Listed below are 6 crystals of space group P-6 that contain chlorine together with their lattice parameter c, mean nearest-neighbour distance, band gap and net spin moment per atom, as calculated in VASP at the PBEsol level.

\begin{tabular}{lrrrr}
\hline
crystal & c (Å) & mean nearest-neighbour distance (Å) & band gap (eV) & net moment per atom (μB) \\
\hline
EuLuCl6 & 3.982 & 2.769 & 0.00 & 0.750 \\
SmLuCl6 & 4.008 & 2.774 & 0.00 & 0.625 \\
LaSmCl6 & 4.240 & 2.875 & 0.00 & 0.625 \\
LaNdCl6 & 4.251 & 2.880 & 0.00 & 0.375 \\
LaPrCl6 & 4.251 & 2.887 & 0.18 & 0.250 \\
LaCeCl6 & 4.242 & 2.891 & 0.00 & 0.125 \\
\hline
\end{tabular}

There is a tendency, rather than a strict rule, for a larger mean nearest-neighbour distance to accompany a smaller net spin moment per atom. For the mean nearest-neighbour distance, the extremes are LaCeCl6 (2.891 Å) and EuLuCl6 (2.769 Å), the former being the largest and the latter the smallest.

With PBEsol, calculated band gaps tend to fall below the measured values.